Computed density and mean nearest-neighbour distance of selected crystals that contain sulfur

Listed here are 13 crystals that contain sulfur with their density and mean nearest-neighbour distance. The values were calculated with PBE+D3(BJ), using VASP 6.6.1. Unlike the other columns, the mean atomic mass comes from the formula rather than from the calculations.

```
crystal,structure,density (g/cm³),mean atomic mass (u),mean nearest-neighbour distance (Å)
WSeS,P3m1,8.8,98.3,2.462
Hf4Te3Se3S2,P3m1,7.7,116.5,2.672
ReMoSe2S2,P2_1/m,7.6,84.0,2.427
ZrPt3Se2S6,P3m1,7.4,85.6,2.460
PtSnTeSeS2,Pm,7.2,97.4,2.544
Hf3WS8,Imm2,6.7,81.3,2.474
Mo4Te3S5,Cm,6.5,77.2,2.474
LaBiS2O,P4/nmm,6.3,85.6,2.519
TaMo2SeS5,Cm,6.3,68.0,2.422
NbSeS,R3m,5.7,68.0,2.506
Ga4In2Se3S3,Cm,4.8,70.1,2.423
Sn5SeS9,Cm,4.7,64.1,2.586
SnS2,I-42d,3.8,60.9,2.422
```

There is a general tendency for the mean atomic mass to be higher in crystals with a higher density. Compared with LaBiS2O, Hf3WS8 has the higher density (6.7 g/cm³ against 6.3 g/cm³) and yet the lower mean atomic mass (81.3 u against 85.6 u).

Although the atoms of LaBiS2O are heavier, it is the less dense of the two because they take up more room, with a volume per atom of 22.5 Å³ against 20.1 Å³ for Hf3WS8. Density is mean atomic mass divided by volume per atom, so this accounts for the difference. Although the density of Hf4Te3Se3S2 (7.7 g/cm³) is close to that of ReMoSe2S2 (7.6 g/cm³), the mean atomic mass is 116.5 u for the one and 84.0 u for the other. Of the crystals listed, WSeS has the highest density, at 8.8 g/cm³, and SnS2 the lowest, at 3.8 g/cm³.